**Computed densities of states near the Fermi level for a set of crystals that contain copper**

We calculated the densities of states near the Fermi level of 13 crystals that contain copper with AM05 in Elk. The results are collected in the table below. All structures had first been relaxed with PBEsol. The properties were then calculated with another method. The column with the mean atomic mass was not calculated. It is obtained from the formula of each crystal.

| crystal | structure | mean atomic mass (u) | DOS within 0.2 eV of the Fermi level (states/eV per atom) |
|---|---|---|---|
| LaCu5 | P6/mmm | 76.11 | 0.661 |
| CoCu | R-3m | 61.24 | 1.000 |
| Al2CoCu | P4/mmm | 44.11 | 0.485 |
| Cu3Sb | Pmmn | 78.10 | 0.281 |
| AlCu | CsCl type | 45.26 | 0.320 |
| Cu3Au | Cu3Au type | 96.90 | 0.293 |
| Cu2TeSe | P-6m2 | 83.42 | 0.512 |
| CoCu | WC type | 61.24 | 1.091 |
| AlInCu | Fmmm | 68.45 | 0.356 |
| Li2CuBi | Heusler | 71.60 | 0.335 |
| CuSiSb2 | P4/mmm | 83.79 | 0.498 |
| AlNiCuIr | P4mm | 85.36 | 0.691 |
| CuTe | rock salt | 95.57 | 0.490 |

There is no clear trend linking the mean atomic mass to the density of states near the Fermi level in this set of crystals.